## Band gaps for a set of crystals that contain fluorine

This table holds the band gaps that I calculated for 14 crystals that contain fluorine. The calculations were done with PBE in FLEUR. All structures used here had first been relaxed with r2SCAN. The mean atomic mass is not a result of the calculations. It follows directly from the formula.

\begin{tabular}{lrr}
\hline
crystal & mean atomic mass (u) & band gap (eV) \\
\hline
ScZn2Se3F (P-6m2) & 61.7 & 0.964 \\
SnPbI2F2 (P4mm) & 103.0 & 1.772 \\
MnTlF3 (cubic perovskite) & 63.3 & 1.906 \\
SnPbCl2F2 (P4mm) & 72.5 & 2.617 \\
CdF2 (fluorite) & 50.1 & 3.060 \\
NaSbF4 (R-3m) & 36.8 & 3.735 \\
NaBiF4 (R-3m) & 51.3 & 4.530 \\
BaSrCl2F2 (Imma) & 55.6 & 5.650 \\
ScF3 (ReO3 type) & 25.5 & 6.223 \\
CaMgF4 (P4/mmm) & 23.4 & 6.369 \\
CaMg3F8 (Pm-3m) & 22.1 & 6.390 \\
BeF2 (fluorite) & 15.7 & 6.415 \\
Ca3MgF8 (Pm-3m) & 24.7 & 6.511 \\
CaF2 (fluorite) & 26.0 & 7.325 \\
\hline
\end{tabular}

Sorting by band gap shows a tendency: the crystals with a larger band gap mostly have a lower mean atomic mass. CaF2 and CaMgF4 are an exception. CaF2 has the larger band gap (7.325 eV against 6.369 eV). Yet its mean atomic mass is higher, at 26.0 u against 23.4 u.

As is usual for PBE, the calculated band gaps are expected to be smaller than measured ones.